### Young's modulus, longitudinal speed of sound, density and transverse speed of sound in crystals of space group F-43m

Here we collect the Young's modulus, longitudinal speed of sound, density and transverse speed of sound of 12 crystals of space group F-43m. The values come from calculations with r2SCAN, run in the unnamed plane-wave code.

\begin{tabular}{lrrrr}
\hline
crystal & Young's modulus (GPa) & longitudinal speed of sound (km/s) & density (g/cm³) & transverse speed of sound (km/s) \\
\hline
Mg4TiSiO8 & 252.1 & 9.27 & 3.6 & 5.3 \\
SnSiO4 & 66.4 & 7.51 & 2.6 & 3.0 \\
MgZnIn4O8 & 169.7 & 6.15 & 6.3 & 3.2 \\
LiCoIrSi & 315.6 & 5.99 & 10.8 & 3.4 \\
ZrMnIrGe & 228.0 & 5.33 & 11.5 & 2.7 \\
TiAlIrW & 223.6 & 5.14 & 12.7 & 2.6 \\
HfMnIrGe & 240.3 & 4.92 & 14.2 & 2.5 \\
LiAlCo4Se8 & 106.4 & 4.90 & 5.7 & 2.7 \\
MgIn4HgS8 & 67.7 & 4.67 & 4.9 & 2.3 \\
LiLuRhSb & 145.9 & 4.38 & 9.7 & 2.4 \\
ReTeS & 120.3 & 4.05 & 8.8 & 2.3 \\
CsLiWO4 & 37.8 & 3.61 & 4.3 & 1.8 \\
\hline
\end{tabular}

Of all crystals here, Mg4TiSiO8 has the highest longitudinal speed of sound, with 9.27 km/s. At the other end is CsLiWO4, with 3.61 km/s. There is a trend between the longitudinal speed of sound and the transverse speed of sound. Crystals with a higher longitudinal speed of sound mostly show a higher transverse speed of sound. SnSiO4 and LiCoIrSi break the pattern. The longitudinal speed of sound is 7.51 km/s for SnSiO4 and 5.99 km/s for LiCoIrSi. The transverse speed of sound is 3.0 km/s for SnSiO4 and 3.4 km/s for LiCoIrSi, so that of SnSiO4 is lower. The mean longitudinal speed of sound is 7.59 km/s for the 3 crystals that contain silicon. It is 4.79 km/s for the remaining ones.